Calculation setup: PBE+D2, code Quantum ESPRESSO. The table gives band gap, mean nearest-neighbour distance and density for 11 crystals that contain tellurium. Note on the mass column: it is determined by the formula and involves no calculation.

```
crystal               band gap (eV)  mean nearest-neighbour distance (Å)  density (g/cm³)  mean atomic mass (u)
Rb2Te (antifluorite)          1.978                               3.6565             3.29                   100
Al4TeSe2S (P3m1)              0.739                               2.4719             3.51                    53
Li2Te (antifluorite)          2.462                               2.7884             3.52                    47
Mg2TeSe (P4/mmm)              0.731                               2.8540             4.51                    64
MgTe (rock salt)              0.445                               2.9703             4.81                    76
SbTe (P6_3/mmc)               0.000                               3.0409             5.51                   125
ZrTe2 (CdI2 type)             0.000                               2.8953             6.43                   115
Cr2Te3 (R-3)                  0.000                               2.7165             6.53                    97
GeSnTe2 (R-3m)                0.000                               3.0092             6.56                   112
MoTe2 (P6_3/mmc)              0.636                               2.7340             7.70                   117
FeTe (NiAs type)              0.000                               2.6015             8.33                    92
```

There is an inverse tendency between band gap and density. Where the band gap is larger, the density is mostly lower. MoTe2 goes against this: its band gap is larger than that of SbTe (0.636 eV against 0.000 eV), yet its density is higher (7.70 g/cm³ against 5.51 g/cm³).